This table gives the change in volume per atom and distance to the site's neighbours of 15 point defects in crystals that contain zinc. The values are results of calculations with PBEsol in VASP 6.6.1.

```json
[
  {"crystal": "Mg5ZnO6", "crystal structure": "P31m", "defect": "20% Ga", "change in volume (%)": 2.70, "mean distance to neighbours (Å)": 1.9153},
  {"crystal": "ZnGeN2", "crystal structure": "R3m", "defect": "Sb-doped, cell of 28 atoms", "change in volume (%)": 3.08, "mean distance to neighbours (Å)": 2.1408},
  {"crystal": "MgZnCdO3", "crystal structure": "P3m1", "defect": "In-doped, cell of 24 atoms", "change in volume (%)": 3.84, "mean distance to neighbours (Å)": 2.1982},
  {"crystal": "ZnO", "crystal structure": "rock salt", "defect": "Au-doped, cell of 32 atoms", "change in volume (%)": 2.92, "mean distance to neighbours (Å)": 2.2865},
  {"crystal": "Mg2ZnCdO4", "crystal structure": "P3m1", "defect": "6.25% Cl", "change in volume (%)": 4.26, "mean distance to neighbours (Å)": 2.3816},
  {"crystal": "ZnCdTeSe", "crystal structure": "R3m", "defect": "Cu-doped, cell of 28 atoms", "change in volume (%)": -2.62, "mean distance to neighbours (Å)": 2.4455},
  {"crystal": "ZnCdO2", "crystal structure": "P3m1", "defect": "Cl-doped, cell of 36 atoms", "change in volume (%)": 3.65, "mean distance to neighbours (Å)": 2.5409},
  {"crystal": "BaZnAsF", "crystal structure": "P4/nmm", "defect": "25% Al", "change in volume (%)": 1.18, "mean distance to neighbours (Å)": 2.5423},
  {"crystal": "ZnSe", "crystal structure": "Imm2", "defect": "Cl-doped, −0.75% biaxial strain in the (110) plane, cell of 32 atoms", "change in volume (%)": 1.08, "mean distance to neighbours (Å)": 2.5604},
  {"crystal": "Gd2Zn6Ge3", "crystal structure": "P-62m", "defect": "16.7% Li", "change in volume (%)": -0.42, "mean distance to neighbours (Å)": 2.5886},
  {"crystal": "Zn3AlInO6", "crystal structure": "R3m", "defect": "16.7% Cl", "change in volume (%)": 13.06, "mean distance to neighbours (Å)": 2.5931},
  {"crystal": "ZnNiSb", "crystal structure": "half-Heusler", "defect": "Ag-doped, cell of 24 atoms", "change in volume (%)": 3.13, "mean distance to neighbours (Å)": 2.6941},
  {"crystal": "Zn3HgTe2S2", "crystal structure": "Cm", "defect": "12.5% Br", "change in volume (%)": -0.04, "mean distance to neighbours (Å)": 2.7391},
  {"crystal": "V4Zn5", "crystal structure": "I4/mmm", "defect": "20% In", "change in volume (%)": 5.84, "mean distance to neighbours (Å)": 2.7506},
  {"crystal": "Zn5TeSe4", "crystal structure": "I-4m2", "defect": "10% Sb", "change in volume (%)": 4.17, "mean distance to neighbours (Å)": 2.8970}
]
```

The change in volume per atom reaches its maximum for Zn3AlInO6 with 16.7% Cl and its minimum for Cu-doped ZnCdTeSe. The two values are 13.06 % and −2.62 %. Here the distance to the site's neighbours does not follow the change in volume per atom in any clear way. Take Sb-doped ZnGeN2, with a change in volume per atom of 3.08 %, and Ag-doped ZnNiSb, with 3.13 %. The two are close. The distance to the site's neighbours, at 2.1408 Å and 2.6941 Å, is not.